## Crystals that contain arsenic: calculated Young's modulus and band gap

For 16 crystals that contain arsenic, the Young's modulus and band gap were calculated with PBEsol using Quantum ESPRESSO 7.5, and the results are collected in the table.

```
crystal	structure	Young's modulus (GPa)	band gap (eV)
FeAs2	Pnnm	293.16	0.261
Al2In2Sb3As	Pmm2	66.12	0.308
B4AsPN2	P-42m	449.77	0.000
B4SbAs3	P-43m	263.31	0.912
NbAs2	C2/m	235.03	0.000
WAs	I4_1md	230.80	0.000
CaZnAsF	P4/nmm	86.42	1.085
InAs	wurtzite	66.89	0.000
LaYBe3As4	P-6m2	80.39	0.000
In3SbAsP	Imm2	65.13	0.000
AlGa2SbAs2	P3m1	90.23	0.000
Al3SbAs2	Imm2	90.16	0.974
B2BiAs	P-4m2	204.64	0.196
CsAsF6	R-3m	12.09	5.098
InBAs2	P-4m2	110.99	0.000
CaFe2As2	I4/mmm	165.62	0.000
```

The values did not reveal any clear link between the Young's modulus and the band gap. The highest Young's modulus in the table was found for B4AsPN2 (449.77 GPa), the lowest Young's modulus for CsAsF6 (12.09 GPa).

As is usual for PBEsol, the calculated band gaps were likely smaller than measured ones. Whether all of these crystals can be made was not settled by these calculations. Some of them exist only on paper.